## Computed mean nearest-neighbour distance and formation energy for crystals of three elements

Using UPET at the PET-MAD-S 1.6+D3(BJ) level, I obtained the mean nearest-neighbour distance and formation energy of 14 crystals of three elements, as listed below. Unlike the other columns, the mean atomic mass comes from the formula and not from any calculation.

| crystal | mean nearest-neighbour distance (Å) | formation energy (eV/atom) | mean atomic mass (u) |
|---|---|---|---|
| ScInN2 (I4_1/amd) | 2.235 | -1.13 | 46.9 |
| HfPtGe (half-Heusler) | 2.640 | -1.06 | 148.7 |
| YInN2 (R3m) | 2.189 | -0.92 | 57.9 |
| AlGa2P3 (P3m1) | 2.351 | -0.59 | 43.2 |
| HfSeS (P-3m1) | 2.582 | -1.72 | 96.5 |
| Al3As2P (Cc) | 2.394 | -0.63 | 43.6 |
| TaBiF8 (Cmmm) | 2.004 | -3.00 | 54.2 |
| Bi2TeSe2 (C2/m) | 2.937 | -0.41 | 140.7 |
| AlBN2 (Pmn2_1) | 1.630 | -1.25 | 16.5 |
| Rb2SnCl6 (Fm-3m) | 2.690 | -1.84 | 55.8 |
| TiAsCl (P3m1) | 2.489 | -1.13 | 52.7 |
| In5As2P3 (R3m) | 2.565 | -0.36 | 81.7 |
| Al5InP6 (C222) | 2.375 | -0.65 | 36.3 |
| ICl3F12 (Cm) | 1.793 | -0.91 | 28.8 |

Among these crystals, the mean nearest-neighbour distance of Bi2TeSe2 is largest, at 2.937 Å, while that of AlBN2 is smallest, at 1.630 Å. Crystals with a larger mean nearest-neighbour distance mostly have a higher mean atomic mass as well. I note an exception in Al3As2P and YInN2: Al3As2P has the larger mean nearest-neighbour distance (2.394 Å, against 2.189 Å for YInN2), while its mean atomic mass of 43.6 u is lower than the 57.9 u of YInN2. The mean nearest-neighbour distance is nearly the same for HfPtGe and Rb2SnCl6 (2.640 Å and 2.690 Å), yet their mean atomic masses differ clearly: 148.7 u and 55.8 u.